Computed Drude plasma energy, minimum optical phonon frequency, product of resistivity and mean free path and lattice parameter a of crystals with the fluorite structure

The following values are calculated, not measured: Drude plasma energy, minimum optical phonon frequency, product of resistivity and mean free path and lattice parameter a for 11 crystals with the fluorite structure, obtained with PBEsol in VASP.

```
crystal  Drude plasma energy (eV)  min. optical phonon at Γ (cm⁻¹)  resistivity × mean free path (×10⁻¹⁶ Ω m²)   a (Å)
ScH2                         4.79                           1024.2                                        12.4  4.7283
LuH2                         5.13                           1000.8                                        13.7  4.9639
CoSi2                        6.48                            341.1                                         9.2  5.3131
TiSi2                        5.25                            188.0                                         7.7  5.8729
NiRu2                        7.16                            160.7                                         4.3  5.5284
IrSn2                        5.98                            145.2                                        11.4  6.3489
PtSn2                        5.86                            130.4                                        14.0  6.4575
HfCl2                        3.07                            129.7                                        12.3  6.1254
NiPt2                        4.25                            126.6                                         8.2  5.6773
LuBr2                        3.93                            111.2                                        14.5  6.7850
AgSn2                        8.35                             95.1                                         8.6  6.6778
```

As a rule, though not without exceptions, a larger lattice parameter a goes together with a lower minimum optical phonon frequency in this table. An exception is IrSn2: its lattice parameter a (6.3489 Å) is larger than that of NiPt2 (5.6773 Å), yet its minimum optical phonon frequency (145.2 cm⁻¹) is higher than that of NiPt2 (126.6 cm⁻¹). The 3 crystals that contain tin have a mean lattice parameter a of 6.4947 Å, against 5.6243 Å for the others. The lattice parameter a ranges from 4.7283 Å for ScH2 to 6.7850 Å for LuBr2.